### Crystals that contain strontium: Debye temperature, formation energy and Poisson's ratio

The table lists the Debye temperature, formation energy and Poisson's ratio of 13 crystals that contain strontium, calculated with SevenNet-l3i5 in SevenNet.

```
crystal            structure  elastic Debye temperature (K)  formation energy (eV/atom)  Poisson's ratio
SrHfI2                 P-3m1                          199.1                      −0.550            0.267
SrZrI2                 P-3m1                          210.0                      −0.701            0.268
Sr2RuPbO6             P4/mmm                          394.1                      −1.636            0.302
SrBiSbO6                P312                          327.3                      −1.641            0.296
SrSn2PbO6             Pmn2_1                          414.4                      −1.810            0.296
Sr3Nb2SnO9            P4/mmm                          492.7                      −2.556            0.300
Sr2ZrSnO6               Pmm2                          462.5                      −2.693            0.295
Sr2NbAlO6             P4/mmm                          615.6                      −2.896            0.250
Sr4ZrHfO8               P2/m                          413.3                      −3.118            0.285
Sr2ScTaO6               Amm2                          463.0                      −3.140            0.281
BaSrZrTiO6              Pmm2                          498.7                      −3.161            0.267
SrZrO3      cubic perovskite                          554.1                      −3.190            0.265
Ba2SrZr3O9              Pmm2                          499.5                      −3.219            0.266
```

Among these crystals, the Debye temperature is highest for Sr2NbAlO6 (615.6 K) and lowest for SrHfI2 (199.1 K). Crystals with a higher Debye temperature mostly have a lower formation energy. The tendency does not hold for Sr3Nb2SnO9 and Sr4ZrHfO8. Although the Debye temperature of Sr3Nb2SnO9 is higher (492.7 K against 413.3 K), its formation energy is higher (−2.556 eV/atom against −3.118 eV/atom). The Debye temperature is almost equal for SrSn2PbO6 and Sr4ZrHfO8, at 414.4 K and 413.3 K, while the formation energy differs clearly, at −1.810 eV/atom and −3.118 eV/atom.